Calculated density of states near the Fermi level and maximum atomic spin moment of point defects in crystals that contain cobalt

Listed below are the density of states near the Fermi level and maximum atomic spin moment of 7 point defects in crystals that contain cobalt, as calculated using PBE and the CP2K code.

| crystal | crystal structure | defect | DOS within 0.4 eV of the Fermi level (states/eV per atom) | max. spin moment of an atom (μB) |
|---|---|---|---|---|
| CoWP | Pnma | 25% V | 0.75 | 0.00 |
| CaCo2P2 | I4/mmm | Co-on-P antisite, cell of 25 atoms | 0.72 | 0.52 |
| Ti3CoRuMo | P4mm | 16.7% Ta, +0.5% biaxial strain in the (001) plane | 0.72 | 0.80 |
| NbCo3 | P4/mmm | 16.7% Pt, −2% biaxial strain in the (001) plane | 0.71 | 0.71 |
| SrCo2As2 | I4/mmm | 25% Si | 0.65 | 0.65 |
| Al2CoPt | P4/mmm | 25% Pd | 0.37 | 0.85 |
| Co2NiSi6 | P-3m1 | 25% Mn | 0.31 | 1.87 |

As a rule, though not without exceptions, crystals whose density of states near the Fermi level is higher have a smaller maximum atomic spin moment. Not all crystals follow this pattern. The density of states near the Fermi level is higher for Ti3CoRuMo with 16.7% Ta (0.72 states/eV per atom) than for SrCo2As2 with 25% Si (0.65 states/eV per atom), whereas the maximum atomic spin moment of Ti3CoRuMo with 16.7% Ta (0.80 μB) is larger than that of SrCo2As2 with 25% Si (0.65 μB). Of all entries, CoWP with 25% V shows the highest density of states near the Fermi level, 0.75 states/eV per atom, and Co2NiSi6 with 25% Mn the lowest, 0.31 states/eV per atom.